**Minimum direct gap and electron affinity of films that contain phosphorus from calculation**

Calculations with LDA in SIESTA supply the minimum direct gap and electron affinity of the 13 films that contain phosphorus gathered in the following table. Before these calculations, the structures were relaxed with another method, PBE.

| crystal | crystal structure | film | minimum direct gap (eV) | electron affinity (eV) |
|---|---|---|---|---|
| Li3PS4(100) | I-42m | 5.6 Å | 2.54 | 3.1 |
| GaP(0001) | R-3m | 6.4 Å | 1.96 | 3.4 |
| Al2PN(11-20) | P3m1 | 7.0 Å | 1.46 | 3.9 |
| AlIn2AsP2(11-20) | P3m1 | 8.3 Å | 1.42 | 4.0 |
| AlGaTlP3(010) | Imm2 | 4.0 Å | 1.35 | 4.1 |
| CaHfPN(11-20) | R3m | 5.3 Å | 1.22 | 2.8 |
| Li2Zn2AsP(11-20) | R3m | 8.3 Å | 1.20 | 3.1 |
| In5AsP4(11-20) | R3m | 8.5 Å | 1.12 | 4.2 |
| Mg3PN(100) | Pnma | 8.9 Å | 1.07 | 2.2 |
| Li2InCuP2(001) | – | 7 Å, Li at the surface | 0.68 | 2.8 |
| K4BeAsP(11-20) | R3m | 14.2 Å | 0.37 | 2.1 |
| Al5As2P3(11-20) | R3m | 5.9 Å | 0.31 | 5.2 |
| RuP4(001) | P-1 | 11.7 Å | 0.27 | 5.0 |

Judging from this table, the minimum direct gap says little about the electron affinity. Between RuP4(001) and Li3PS4(100) lies the full spread in minimum direct gap, from 0.27 eV to 2.54 eV.